### Comparing band gaps across crystals of space group R3

For 14 crystals of space group R3, we compute the band gaps with PBE+U, using VASP, and collect the results in the table below. The crystal structures come from an earlier relaxation with PBE. Unlike the other columns, the mean atomic mass is not a calculated result but follows from the formula.

```
crystal     mean atomic mass (u)  band gap (eV)
SrMnFeSbO6                    42          0.499
VCr2AlO6                      28          2.033
TiMn2SnO6                     37          1.885
VMnCrAlO6                     28          0.492
Zn2GeSnO6                     42          1.476
HfTiMn2O6                     43          2.774
ZrTiMn2O6                     34          2.789
ScFeBi2O6                     61          2.139
SrScMnFeO6                    34          1.311
VAlNi2O6                      29          1.236
MgTi2ZnO6                     28          3.857
TiIn3O6                       49          0.000
SrMnFeAsO6                    37          0.800
SrMnFeBiO6                    50          0.989
```

- The band gap does not follow the mean atomic mass in any clear way here.
- Averaged over the 5 crystals that contain titanium, the band gap is 2.261 eV. For the remaining crystals, the mean is 1.219 eV.
- Of all the crystals here, MgTi2ZnO6 shows the largest band gap, at 3.857 eV, while TiIn3O6 shows the smallest band gap, at 0.000 eV.